This table gives calculated median optical transition energy, reflectance at 589 nm and extinction coefficient at 589 nm for 11 crystals that contain silicon. The method is r2SCAN (shifted to the HSE06 gap), and the calculations were done in VASP 6.6.1.

| crystal | structure | median optical transition energy (eV) | reflectance at 589 nm (%) | extinction coefficient at 589 nm |
|---|---|---|---|---|
| Mo3SiGe5 | C2 | 2.814 | 56.2 | 2.9 |
| Mo3Si4Ge2 | C2 | 3.491 | 55.0 | 2.1 |
| WSi2 | P6_222 | 3.816 | 52.4 | 1.5 |
| CdSiAs2 | I-42d | 4.239 | 34.9 | 0.2 |
| Cu2SiSe3 | Cc | 4.899 | 31.4 | 0.5 |
| ZnBeSi2As4 | I-42m | 4.996 | 31.0 | 0.2 |
| CdSiP2 | P-4m2 | 5.126 | 26.9 | 0.2 |
| CdCu2SiSe4 | I-42m | 5.618 | 24.9 | 0.2 |
| CaAu2SiS4 | I222 | 6.602 | 19.0 | 0.0 |
| Si2PN3 | P2_1 | 7.660 | 20.2 | 0.0 |
| ZnSiO3 | R3c | 14.100 | 8.6 | 0.0 |

ZnSiO3 has the highest median optical transition energy in the table, 14.100 eV. The lowest median optical transition energy belongs to Mo3SiGe5, at 2.814 eV. Where the reflectance at 589 nm is higher, the median optical transition energy is mostly lower. Not every crystal fits. Si2PN3 has the higher reflectance at 589 nm (20.2 %, against 19.0 % for CaAu2SiS4) but the higher median optical transition energy (7.660 eV, against 6.602 eV).